Listed here are 7 crystals of space group Pm-3m together with their volume per atom and density, as calculated in the unnamed plane-wave code at the PBEsol level. The mean atomic mass is not a calculated result but follows directly from the formula.

| crystal | volume per atom (Å³) | mean atomic mass (u) | density (g/cm³) |
|---|---|---|---|
| Mg3SnO | 16.4 | 42 | 4.20 |
| LaB6 | 10.1 | 29 | 4.80 |
| Ce3CoBr3 | 27.5 | 103 | 6.19 |
| AlFe3B | 10.7 | 41 | 6.35 |
| PdCu3N | 11.2 | 62 | 9.27 |
| Lu | 30.6 | 175 | 9.50 |
| Hf3SiO8 | 10.1 | 58 | 9.50 |

There is a broad tendency for the volume per atom and the mean atomic mass to rise together, with some exceptions. Compare AlFe3B and Hf3SiO8: the volume per atom is larger for AlFe3B (10.7 Å³ as opposed to 10.1 Å³), yet the mean atomic mass of AlFe3B is lower, at 41 u against 58 u.